# Computed electron affinity and ionisation energy of films that contain sodium

The values of electron affinity and ionisation energy below were calculated, not measured. They cover 13 films that contain sodium and were obtained with PBE in the unnamed code.

```
crystal	crystal structure	film	electron affinity (eV)	ionisation energy (eV)
Na5La3Dy2O10(110)	–	8 Å, Dy at the surface	2.5	2.87
NaLaO2(110)	–	8 Å, La at the surface	1.7	3.38
NaCuO2(010)	C2/m	4.2 Å	4.7	4.76
NaHClF(11-20)	R3m	8.1 Å	2.3	7.23
Na5La3Sm2O10(110)	–	8 Å, Sm at the surface	2.9	2.94
NaLuSeS(100)	I4_1md	11.2 Å	2.8	5.13
NaNbO3(10-11)	R-3	8.9 Å	2.6	6.41
Na3LiI4(10-10)	R-3m	5.2 Å	2.6	5.67
NaGe2N3(110)	Cmc2_1	10.1 Å	2.8	4.67
Na6BiSb(11-20)	P-6m2	13.6 Å	3.5	3.52
Na3BiO4(100)	I-42m	5.2 Å	4.2	5.80
KNaGe7(11-20)	P3m1	9.4 Å	2.9	2.94
NaCuCl2(11-20)	P3m1	6.1 Å	2.6	4.82
```

NaHClF(11-20) has the highest ionisation energy in the table, at 7.23 eV. Na5La3Dy2O10(110) has the lowest, at 2.87 eV. Knowing the electron affinity of a crystal here says little about its ionisation energy. For the 3 crystals that contain lanthanum, the mean ionisation energy is 3.06 eV. For the rest it is 5.09 eV.